### Shear modulus, volume per atom, Debye temperature and Poisson's ratio across crystals of space group Imm2

This brief covers 14 crystals of space group Imm2. For each, it gives shear modulus, volume per atom, Debye temperature and Poisson's ratio. The values come from PBEsol calculations run in VASP.

| crystal | shear modulus (GPa) | volume per atom (Å³) | elastic Debye temperature (K) | Poisson's ratio |
|---|---|---|---|---|
| Al2GaBi3 | 21.56 | 31.9 | 190.41 | 0.2839 |
| AlIn2As2P | 32.20 | 25.3 | 293.39 | 0.2868 |
| Al3Sb2P | 33.11 | 26.0 | 331.06 | 0.2748 |
| Cu2SiSeS2 | 35.13 | 18.2 | 352.82 | 0.3224 |
| Ga3SbAs2 | 37.96 | 24.5 | 300.63 | 0.2413 |
| Al2GaSbP2 | 39.50 | 23.0 | 380.61 | 0.2701 |
| Mg2Zn3O5 | 41.54 | 11.9 | 444.24 | 0.3605 |
| AlIn2AsN2 | 47.20 | 17.1 | 368.29 | 0.3110 |
| TaNbBi2 | 49.43 | 22.4 | 232.30 | 0.3250 |
| Si9Sn | 54.96 | 21.2 | 518.36 | 0.2360 |
| Al3B2As3P2 | 56.37 | 18.0 | 500.03 | 0.2561 |
| Ta2AlRhO8 | 104.73 | 10.7 | 546.03 | 0.3081 |
| TiMoP2 | 110.89 | 14.4 | 587.70 | 0.2583 |
| TaNbN2 | 259.81 | 10.6 | 702.25 | 0.2027 |

Sorting by volume per atom roughly reverses the order by shear modulus. The crystals with a larger volume per atom mostly show a lower shear modulus. Not every pair fits. For Si9Sn, the volume per atom is 21.2 Å³, larger than the 11.9 Å³ of Mg2Zn3O5. Its shear modulus of 54.96 GPa is higher than the 41.54 GPa of Mg2Zn3O5. One more case is Al2GaSbP2 against Cu2SiSeS2. For volume per atom, Al2GaSbP2 has 23.0 Å³ and Cu2SiSeS2 has 18.2 Å³. For shear modulus, Al2GaSbP2 has 39.50 GPa and Cu2SiSeS2 has 35.13 GPa. Al2GaSbP2 thus combines the larger volume per atom with the higher shear modulus. Al2GaBi3 has the largest volume per atom in the table: 31.9 Å³. TaNbN2 has the smallest: 10.6 Å³.